Here we look at 7 crystals that contain oxygen. Their band gaps, as listed below, are results of calculations with PBE+rVV10L, performed in VASP. The geometry of each crystal was fixed in advance by a relaxation with PBE. Only the mean atomic mass is not a calculated quantity here, as it follows from the formula.

```
crystal,mean atomic mass (u),band gap (eV)
Sr2ScTaO6 (Pmm2),49.7,1.47
HfO2 (P4_2/nmc),70.2,4.53
Ti2AlCuO6 (R3),28.2,1.01
LuTaO4 (P2/c),70.0,4.39
FeNiO3 (R-3),32.5,0.00
TiFeO3 (R-3),30.3,0.00
BaSrO2 (P4/mmm),64.2,2.19
```

The table suggests a connection between band gap and mean atomic mass. Crystals with a larger band gap usually show a higher mean atomic mass as well. The tendency does not hold for every pair. Compare Ti2AlCuO6 and FeNiO3: Ti2AlCuO6 has the larger band gap (1.01 eV against 0.00 eV), while its mean atomic mass is lower (28.2 u against 32.5 u).